We calculated the work function, surface energy and density of states near the Fermi level of 16 films that contain nickel with PBEsol, using GPAW 26.7.0. The table shows the results.

```
crystal,crystal structure,film,work function (eV),surface energy (J/m²),DOS within 0.2 eV of the Fermi level (states/eV per atom)
Fe2NiRu(110),P4/mmm,8.4 Å,4.75,2.237,1.33
NiSi(001),P2_13,11.2 Å,4.78,1.037,0.34
Co4NiPt2(100),C2/m,8.5 Å,4.98,2.452,1.24
GaNi2Bi(010),Pmc2_1,18.0 Å,4.30,0.829,0.42
CoNiB(110),Fmmm,7.1 Å,4.86,2.942,0.99
Fe3Ni(111),Cu3Au type,4.1 Å,5.00,2.520,1.14
NiGe(11-20),R-3m,7.0 Å,4.69,1.028,0.64
Ni2Ge(010),Pnma,5.7 Å,4.86,1.839,0.66
TiAl6Ni(010),C2/m,5.9 Å,4.38,1.495,0.65
Al3CoNiPt(010),Amm2,8.2 Å,4.94,1.643,0.45
NiS(001),rock salt,14.0 Å,5.25,0.345,0.79
Ni3Pd2(001),Immm,13.3 Å,4.75,1.928,1.67
Zr2InNi2(100),P4/mbm,10.7 Å,3.72,2.154,0.91
MgNiTe4(001),P2_1/c,10.0 Å,4.56,0.302,0.44
Al5Ni2Cu3(010),Cm,6.0 Å,4.76,1.715,0.49
Ti3TaAl6Ni2(100),P2/m,13.5 Å,4.80,1.800,0.78
```

Crystals with a higher density of states near the Fermi level mostly have a higher surface energy as well. Compared with Al3CoNiPt(010), NiS(001) has a higher density of states near the Fermi level (0.79 states/eV per atom against 0.45 states/eV per atom) but a lower surface energy (0.345 J/m² against 1.643 J/m²), which runs against the trend. Although NiS(001) and Ti3TaAl6Ni2(100) are close in density of states near the Fermi level (0.79 states/eV per atom against 0.78 states/eV per atom), their surface energies are clearly apart: 0.345 J/m² for NiS(001) and 1.800 J/m² for Ti3TaAl6Ni2(100).